For this exercise we took 14 crystals that contain cadmium and calculated their band gap, Young's modulus, mean nearest-neighbour distance and elastic constant C12 with PBEsol, using VASP. The results are in the table.

| crystal | band gap (eV) | Young's modulus (GPa) | mean nearest-neighbour distance (Å) | C12 (GPa) |
|---|---|---|---|---|
| MgCdC2O6 (R-3) | 3.69 | 129 | 1.474 | 89 |
| Li2CdCl4 (spinel) | 3.59 | 29 | 2.490 | 30 |
| Ga3InCd2O8 (R-3m) | 1.33 | 146 | 2.046 | 114 |
| Be2CdN2 (P-3m1) | 1.31 | 196 | 1.918 | 95 |
| Mg2Cd3Se5 (I-4m2) | 1.19 | 41 | 2.597 | 32 |
| Na2Cd3Se4 (P-43m) | 0.90 | 31 | 2.706 | 29 |
| CdPbS2 (R-3m) | 0.73 | 73 | 2.780 | 54 |
| Cd4Se3S (P3m1) | 0.57 | 42 | 2.593 | 46 |
| CsCdP (P4/nmm) | 0.35 | 40 | 2.974 | 12 |
| BaCdPt (P-6m2) | 0.00 | 26 | 2.963 | 85 |
| HfCd2 (cubic Laves) | 0.00 | 130 | 2.936 | 74 |
| LiMgCdPd (F-43m) | 0.00 | 73 | 2.779 | 69 |
| Cd3Ni (Cu3Au type) | 0.00 | 84 | 2.896 | 88 |
| CdCoNiGe (P4mm) | 0.00 | 154 | 2.499 | 128 |

The Young's modulus was highest for Be2CdN2 at 196 GPa and lowest for BaCdPt at 26 GPa. Next we compared the elastic constant C12 with the Young's modulus. Crystals with a higher elastic constant C12 mostly had a higher Young's modulus as well, though not in every case.

Not all crystals followed this. Compared with Mg2Cd3Se5, BaCdPt had a higher elastic constant C12, 85 GPa against 32 GPa, and still a lower Young's modulus, 26 GPa against 41 GPa. Li2CdCl4 was also an exception: its elastic constant C12 was higher than that of CsCdP (30 GPa against 12 GPa), yet its Young's modulus was lower (29 GPa against 40 GPa).

Band gaps from PBEsol usually fall below the measured values.